### Table of minimum direct gap, electron affinity and ionisation energy for films that contain antimony

The following 16 films that contain antimony were calculated with PBE. The program was GPAW. The table shows their minimum direct gap, electron affinity and ionisation energy. The crystal structures had been relaxed beforehand with PBEsol.

```
crystal              crystal structure                    film  minimum direct gap (eV)  electron affinity (eV)  ionisation energy (eV)
In4SbAsP2(010)                      Cm                   4.3 Å                     1.84                    3.37                    5.02
In3SbAs2(11-20)                   P3m1                   4.4 Å                     1.68                    3.40                    4.84
Ga2SbP(11-20)                     P3m1                   4.1 Å                     1.61                    3.60                    5.16
InSb(10-10)                   wurtzite                   4.0 Å                     1.53                    3.43                    4.66
AlInSbAs(11-20)                    R3m                   8.6 Å                     1.09                    4.00                    4.90
Al4Ga2Bi3Sb3(11-20)                  –  9 Å, Bi at the surface                     1.02                    3.80                    4.31
In2SbP(11-20)                      R3m                   8.7 Å                     1.02                    3.70                    4.72
In3Sb2P(11-20)                    P3m1                   8.9 Å                     0.96                    3.66                    4.61
BiSbSe3(010)                        Cc                  11.2 Å                     0.94                    3.76                    4.66
SrZn2SbAs(11-20)                  P3m1                   8.7 Å                     0.77                    3.06                    3.82
GaInSbP(11-20)                    P3m1                   6.3 Å                     0.67                    4.60                    4.88
LiSbTe2(11-20)                   P-3m1                   8.5 Å                     0.66                    4.06                    4.67
Sb2Te2Se(010)                     C2/m                   8.4 Å                     0.58                    4.04                    4.50
AlIn2Sb2As(010)                   Imm2                  13.3 Å                     0.55                    3.86                    4.41
IrSbTe(100)                     Pca2_1                   6.4 Å                     0.55                    4.36                    4.81
In3SbAsP(100)                     Imm2                  10.9 Å                     0.53                    4.10                    4.64
```

At the top of the range lies GaInSbP(11-20), with an electron affinity of 4.60 eV. At the bottom lies SrZn2SbAs(11-20), with 3.06 eV. The minimum direct gap and the electron affinity tend to move in opposite directions. Where the minimum direct gap is larger, the electron affinity is mostly smaller. AlInSbAs(11-20) is an exception. Its minimum direct gap is larger than that of SrZn2SbAs(11-20) (1.09 eV against 0.77 eV). Yet its electron affinity, 4.00 eV, is larger than that of SrZn2SbAs(11-20), 3.06 eV. On average, the electron affinity is 4.15 eV for the 3 crystals that contain tellurium, and 3.72 eV for the rest.